Here are 13 crystals that contain oxygen with their band gaps. The values come from SCAN calculations run in VASP. Before these calculations, the structures had been relaxed with r2SCAN, which is another method. The mean atomic mass isn't a calculated result. It follows directly from the formula.

```json
[
  {"crystal": "Co2CuPdO4 (P2/m)", "mean atomic mass (u)": 44.0, "band gap (eV)": 0.00},
  {"crystal": "Ca2NbSnO6 (I4/m)", "mean atomic mass (u)": 38.8, "band gap (eV)": 0.00},
  {"crystal": "MgBi2O6 (Cmmm)", "mean atomic mass (u)": 59.8, "band gap (eV)": 0.00},
  {"crystal": "Pb2SO (Pmma)", "mean atomic mass (u)": 115.6, "band gap (eV)": 0.00},
  {"crystal": "CaCrO2 (P4/mmm)", "mean atomic mass (u)": 31.0, "band gap (eV)": 0.00},
  {"crystal": "Li3PdOs3O8 (R-3m)", "mean atomic mass (u)": 55.1, "band gap (eV)": 0.00},
  {"crystal": "Ba4Sb2O (I4/mmm)", "mean atomic mass (u)": 115.5, "band gap (eV)": 0.94},
  {"crystal": "Ag2SO4 (Fddd)", "mean atomic mass (u)": 44.5, "band gap (eV)": 1.54},
  {"crystal": "ZnPbO2 (P2_1/m)", "mean atomic mass (u)": 76.1, "band gap (eV)": 2.15},
  {"crystal": "Sr3Hf2TiO9 (P4/mmm)", "mean atomic mass (u)": 54.1, "band gap (eV)": 2.29},
  {"crystal": "HfTi2Pb3O9 (Cmmm)", "mean atomic mass (u)": 69.3, "band gap (eV)": 2.49},
  {"crystal": "TiO2 (Pbca)", "mean atomic mass (u)": 26.6, "band gap (eV)": 2.68},
  {"crystal": "ZrSnPb2O6 (P4mm)", "mean atomic mass (u)": 72.0, "band gap (eV)": 2.69}
]
```

I don't see any clear relation between the mean atomic mass and the band gap in this table. The 3 crystals that contain titanium have a mean band gap of 2.49 eV. The rest come to 0.73 eV. A similar mean atomic mass doesn't mean a similar band gap here. Co2CuPdO4 and Ag2SO4 have 44.0 u and 44.5 u, but 0.00 eV and 1.54 eV.